## Calculated volume per atom and density of crystals of space group P2/m that contain silver

For 6 crystals of space group P2/m that contain silver, volume per atom and density were calculated with PBE in the unnamed plane-wave code and are tabulated below. Mean atomic masses come directly from the formulas, not from the calculations.

| crystal | mean atomic mass (u) | volume per atom (Å³) | density (g/cm³) |
|---|---|---|---|
| AlAgSb4O12 | 45.22 | 12.4 | 6.1 |
| Al2NiAg | 55.13 | 14.6 | 6.3 |
| Al2CuAg | 56.34 | 15.4 | 6.1 |
| Li4Mg2ZnCdAg8 | 69.82 | 17.2 | 6.7 |
| In6CoCu2Ag3 | 99.88 | 21.0 | 7.9 |
| TiTaAg2 | 111.14 | 17.6 | 10.5 |

A higher mean atomic mass mostly goes with a larger volume per atom. One case against the tendency is TiTaAg2 versus In6CoCu2Ag3: mean atomic mass 111.14 u against 99.88 u, but volume per atom 17.6 Å³ against 21.0 Å³, so the volume per atom of TiTaAg2 is smaller.